## A table of distance to the site's neighbours, change in volume per atom and substitution energy for sulfur-doped crystals

This table shows the distance to the site's neighbours, change in volume per atom and substitution energy of 8 sulfur-doped crystals. None of the values is measured: all were calculated in the unnamed code with r2SCAN.

| crystal | crystal structure | defect | mean distance to neighbours (Å) | change in volume (%) | substitution energy (eV) |
|---|---|---|---|---|---|
| Rb3As | P6_3/mmc | S-doped, cell of 24 atoms | 3.7816 | -0.32 | -1.31 |
| KCdSb | P4/nmm | S-doped, cell of 24 atoms | 2.8918 | -0.45 | -0.44 |
| CdGeAs2 | I-42d | S-doped, cell of 32 atoms | 2.5641 | 0.23 | 0.13 |
| YSc5In2N8 | R3m | S-doped, cell of 48 atoms | 2.5143 | 2.18 | 0.87 |
| Zr8CN7 | C2/m | S-doped, cell of 32 atoms | 2.5041 | 3.00 | 2.00 |
| Ti8C5 | R-3m | S-doped, cell of 26 atoms | 2.2770 | 2.63 | 0.15 |
| Si6GeC5 | Cm | S-doped, cell of 36 atoms | 2.1575 | 3.65 | 1.35 |
| InBSbN | R3m | S-doped, cell of 28 atoms | 1.9417 | 3.85 | 0.06 |

The change in volume per atom of S-doped InBSbN, 3.85 %, is the largest in the table, while that of S-doped KCdSb, -0.45 %, is the smallest. If we compare the change in volume per atom with the distance to the site's neighbours, we see a general tendency for a larger change in volume per atom to come with a smaller distance to the site's neighbours. An exception is S-doped Rb3As. Its change in volume per atom (-0.32 %) is larger than that of S-doped KCdSb (-0.45 %), while its distance to the site's neighbours (3.7816 Å) is larger than that of S-doped KCdSb (2.8918 Å). All defects here carry no charge. Their energies are given for atoms exchanged with the pure elements.